### Computed elastic constant C12, lattice parameter a and elastic constant C11 across crystals with the half-Heusler structure

Collected below are 19 crystals with the half-Heusler structure and their elastic constant C12, lattice parameter a and elastic constant C11, each value the result of a MACE-MPA-0 calculation in MACE 0.3.16.

| crystal | C12 (GPa) | a (Å) | C11 (GPa) |
|---|---|---|---|
| KNaO | 11.4 | 6.12 | 74.0 |
| BaICl | 17.8 | 7.92 | 43.2 |
| LiTbSn | 25.7 | 6.61 | 84.3 |
| LiAlGe | 36.5 | 5.99 | 98.9 |
| LiZnP | 42.3 | 5.75 | 126.7 |
| CdPtPb | 44.6 | 6.63 | 76.7 |
| YPdSn | 47.0 | 6.70 | 102.8 |
| GdNiBi | 51.3 | 6.54 | 177.3 |
| LiZnN | 52.9 | 4.91 | 256.6 |
| LuNiBi | 58.5 | 6.40 | 168.3 |
| ZnGaAu | 69.3 | 6.14 | 73.7 |
| TiNiGe | 102.6 | 5.67 | 211.5 |
| HfNiGe | 109.3 | 5.86 | 235.6 |
| ZrNiGe | 110.9 | 5.90 | 238.9 |
| TiFeTe | 137.9 | 5.81 | 283.0 |
| NiReSb | 141.5 | 5.87 | 209.9 |
| TiFeP | 167.6 | 5.48 | 248.0 |
| VPtSi | 173.3 | 5.79 | 220.0 |
| NiReAs | 197.0 | 5.66 | 123.7 |

By and large, the higher the elastic constant C11, the smaller the lattice parameter a. The tendency has exceptions, among them ZrNiGe and NiReAs. Although the elastic constant C11 of ZrNiGe is higher, at 238.9 GPa against 123.7 GPa, its lattice parameter a is larger: 5.90 Å against 5.66 Å.

Also at odds with the tendency are YPdSn and ZnGaAu. Of the two, YPdSn has the higher elastic constant C11, at 102.8 GPa against 73.7 GPa for ZnGaAu, and yet its lattice parameter a of 6.70 Å is larger than the 6.14 Å of ZnGaAu. The elastic constant C11 follows no single direction along TiNiGe 211.5 GPa, ZrNiGe 238.9 GPa, HfNiGe 235.6 GPa, even though just one element moves down its group. On average, the elastic constant C11 comes to 247.5 GPa for the 3 crystals that contain titanium, and to 144.4 GPa for the rest. TiFeTe tops the list for elastic constant C11 with 283.0 GPa, while BaICl comes last with 43.2 GPa.